Elemental crystals and their elastic constant C13, minimum direct gap and mean nearest-neighbour distance

The table below lists the elastic constant C13, minimum direct gap and mean nearest-neighbour distance of 6 elemental crystals, all calculated at the PBEsol level with the unnamed plane-wave code.

```
crystal,C13 (GPa),minimum direct gap (eV),mean nearest-neighbour distance (Å)
Se (P3_121),28,0.443,2.4373
Si (diamond),62,2.519,2.3529
Si (P6_3/mmc),39,0.967,2.3477
S (P3_121),7,2.181,2.0741
C (P6_3/mmc),18,4.926,1.5344
C (I4/mmm),68,4.531,1.5161
```

No crystal in the table exceeds C (I4/mmm) in elastic constant C13 (68 GPa), and none falls below S (7 GPa). One looks in vain here for a systematic link between the minimum direct gap and the elastic constant C13.